Listed below are the volume per atom and density of 8 crystals that contain arsenic. All values were obtained from PBE calculations in VASP 6.6.1.

| crystal | structure | volume per atom (Å³) | density (g/cm³) |
|---|---|---|---|
| Ca4As3 | P-62m | 37.0 | 2.47 |
| ScAl3As4 | I-42m | 24.7 | 3.57 |
| BeAs3 | P6_3/mmc | 26.6 | 3.65 |
| Ga2As5 | P-3m1 | 25.0 | 4.87 |
| CsAs2 | P4/mmm | 31.8 | 4.92 |
| BAs | zinc blende | 14.0 | 5.09 |
| Y2AsN | P4/mmm | 20.1 | 5.51 |
| InAs | rock salt | 23.8 | 6.62 |

In general, the volume per atom is smaller where the density is higher. Although the density of CsAs2 (4.92 g/cm³) is higher than that of ScAl3As4 (3.57 g/cm³), the volume per atom of CsAs2 (31.8 Å³) is larger than that of ScAl3As4 (24.7 Å³).

The mean atomic mass is 94 u for CsAs2 and 53 u for ScAl3As4. This difference outweighs the larger volume per atom of CsAs2, which is therefore the denser of the two. The volume per atom ranges from 14.0 Å³ for BAs to 37.0 Å³ for Ca4As3.

Measured volumes are generally slightly smaller than those from PBE, and measured densities slightly higher.